We calculated the maximum zone-centre phonon frequency without LO shift and elastic constant C13 of 10 crystals of space group R3m with r2SCAN, using the unnamed plane-wave code. The results are collected in the table.

```
crystal    max. phonon at Γ, no LO shift (cm⁻¹)  C13 (GPa)
ZnTe                                     198.28      26.05
Zn2TeSe                                  209.23      31.95
WMoGe                                    240.41     150.12
ZnSe                                     241.13      36.98
V2MnCoBi2                                300.44     124.64
ZnS                                      341.06      44.97
ZnBe3SeS3                                620.14      41.44
HfVMoC2                                  667.91     137.02
HfVWC2                                   675.15     154.16
NbRuCN                                   743.63     153.48
```

Crystals with a higher elastic constant C13 mostly have a higher maximum zone-centre phonon frequency without LO shift as well. Compare WMoGe with ZnBe3SeS3. The elastic constant C13 of WMoGe is higher (150.12 GPa against 41.44 GPa), while its maximum zone-centre phonon frequency without LO shift is lower (240.41 cm⁻¹ against 620.14 cm⁻¹), contrary to the tendency. Going down a group in the series ZnS 44.97 GPa, ZnSe 36.98 GPa, ZnTe 26.05 GPa, the elastic constant C13 decreases at every step.